The table lists the density of states near the Fermi level, shear modulus and maximum atomic spin moment of 6 crystals of the Cu3Au type, as calculated with LDA in VASP 6.6.1.

```
crystal  DOS within 0.2 eV of the Fermi level (states/eV per atom)  shear modulus (GPa)  max. spin moment of an atom (μB)
LiFe3                                                         0.76                62.02                             1.731
FeCo3                                                         1.98               157.09                             1.439
Fe3Ag                                                         1.15                81.08                             2.224
ZnFe3                                                         0.99                73.15                             1.906
Ni3Pd                                                         1.68               100.07                             0.658
NiPt3                                                         1.63               100.89                             0.478
```

Of all entries, the shear modulus is highest for FeCo3 (157.09 GPa) and lowest for LiFe3 (62.02 GPa). Crystals with a higher density of states near the Fermi level tend to have a higher shear modulus as well. Against this trend, the shear modulus of Ni3Pd (100.07 GPa) is lower than that of NiPt3 (100.89 GPa), even though the density of states near the Fermi level of Ni3Pd (1.68 states/eV per atom) is higher than that of NiPt3 (1.63 states/eV per atom).